Calculated change in volume per atom and distance to the site's neighbours of 11 point defects in crystals that contain platinum (MACE-MPA-0+D3(BJ), MACE 0.3.16).

| crystal | crystal structure | defect | change in volume (%) | mean distance to neighbours (Å) |
|---|---|---|---|---|
| PtSnSe2S2 | P3m1 | V-doped, cell of 24 atoms | -3.3 | 2.47 |
| Cs4PdPtC4 | P-3m1 | 8.33% Ba | -2.6 | 3.71 |
| LiPt2S3 | R-3m | 12.5% Co | -1.2 | 2.19 |
| YPtSb | half-Heusler | Hf-doped, cell of 24 atoms | -1.1 | 2.68 |
| PtSnSeS3 | P3m1 | As-doped, −0.8% biaxial strain in the (0001) plane, cell of 24 atoms | -0.3 | 2.68 |
| PtSnS4 | P3m1 | Ta-doped, cell of 36 atoms | -0.2 | 2.47 |
| ZrPtGe | half-Heusler | Ir-doped, cell of 24 atoms | -0.2 | 2.64 |
| ZrPtSi | half-Heusler | P-doped, cell of 24 atoms | -0.2 | 2.64 |
| HfPt3Te4Se4 | P3m1 | I-doped, cell of 36 atoms | 0.7 | 2.69 |
| PtS2 | CdI2 type | Bi-doped, cell of 27 atoms | 6.3 | 2.71 |
| PtO2 | CdI2 type | Br-doped, cell of 27 atoms | 14.3 | 2.44 |

The distance to the site's neighbours does not follow the change in volume per atom in any clear way here.